Films that contain bismuth: calculated electron affinity and ionisation energy

The table below lists the electron affinity and ionisation energy of 12 films that contain bismuth, all calculated with HSE06 in VASP 6.6.1. All structures were first relaxed with r2SCAN and then used as they were.

| crystal | crystal structure | film | electron affinity (eV) | ionisation energy (eV) |
|---|---|---|---|---|
| Sr2Ca2BiSbO(100) | I4mm | 9.5 Å | 2.39 | 2.9 |
| CsNa2Bi(110) | Heusler | 8.6 Å | 2.85 | 2.9 |
| BaAgBi(11-20) | P6_3/mmc | 9.8 Å | 2.94 | 3.8 |
| Ca2AuBi(110) | Heusler | 10.6 Å | 2.95 | 3.3 |
| KBiS2(11-20) | R-3m | 10.4 Å | 2.96 | 4.8 |
| CuBiSeO(100) | P4/nmm | 7.8 Å | 3.52 | 4.8 |
| InBiTe2(11-20) | R-3m | 4.5 Å | 3.67 | 4.7 |
| Al3GaBiAs3(11-20) | R3m | 8.3 Å | 3.80 | 5.2 |
| LaBiTe2O(110) | P4/nmm | 8.5 Å | 3.90 | 4.8 |
| Al3BiSbAs(11-20) | P3m1 | 6.4 Å | 4.62 | 5.3 |
| NaBiO3(11-20) | R-3 | 8.4 Å | 5.70 | 8.1 |
| SrBi2O6(11-20) | P-31m | 8.4 Å | 5.81 | 8.1 |

As a rule, crystals with a larger electron affinity also tend to have a higher ionisation energy, though the tendency is not strict. One exception is InBiTe2(11-20): its electron affinity of 3.67 eV is larger than that of KBiS2(11-20) (2.96 eV), but its ionisation energy, 4.7 eV, is lower than the 4.8 eV of KBiS2(11-20).